Below you will find 15 crystals that contain bismuth. Their volume per atom, formation energy and density were calculated with PBE, and the unnamed code was the program used. Strictly speaking, the mean atomic mass is not a result of these calculations but a value that follows from the formula.

| crystal | structure | mean atomic mass (u) | volume per atom (Å³) | formation energy (eV/atom) | density (g/cm³) |
|---|---|---|---|---|---|
| LiHf2BiO6 | P4/mmm | 66.89 | 13.9 | -2.466 | 8.012 |
| InAg9AuBi | P3m1 | 124.30 | 19.3 | -0.002 | 10.710 |
| Ag6BiSb | P-6m2 | 122.25 | 22.5 | 0.137 | 9.037 |
| BaPd2BiSb | Pmm2 | 136.18 | 26.1 | -0.716 | 8.681 |
| Cd2Bi | P6_3/mmc | 144.60 | 27.1 | 0.109 | 8.858 |
| BaCdBiF | P4/nmm | 119.43 | 27.7 | -1.739 | 7.171 |
| Mg3Bi2 | P-3m1 | 98.17 | 28.6 | -0.223 | 5.694 |
| AuBiS2 | P-6m2 | 117.52 | 28.8 | -0.189 | 6.769 |
| AlInBiP | P3m1 | 95.44 | 29.2 | -0.026 | 5.426 |
| PbBi | P4/mmm | 208.09 | 32.3 | 0.041 | 10.704 |
| BaMnPbBi | Imm2 | 152.11 | 33.1 | -0.223 | 7.633 |
| NaBiTe2 | R-3m | 121.79 | 33.7 | -0.546 | 6.008 |
| GaIn4Bi3As2 | I-4m2 | 130.58 | 34.3 | -0.047 | 6.317 |
| Ba3BiN | P6_3/mmc | 127.00 | 34.9 | -0.833 | 6.048 |
| Cs4NbBiCl12 | R-3m | 69.94 | 37.2 | -1.638 | 3.119 |

Next, compare density and volume per atom. In this table, a higher density usually goes along with a smaller volume per atom. Not every pair follows it. Compare PbBi and LiHf2BiO6: the density of PbBi is 10.704 g/cm³, that of LiHf2BiO6 is 8.012 g/cm³, but for the volume per atom we find 32.3 Å³ for PbBi and 13.9 Å³ for LiHf2BiO6, so the volume per atom of PbBi is larger. Compare the mean atomic masses: 208.09 u for PbBi and 66.89 u for LiHf2BiO6. This explains why PbBi is the denser crystal even though its volume per atom is larger, because density is mean atomic mass divided by volume per atom.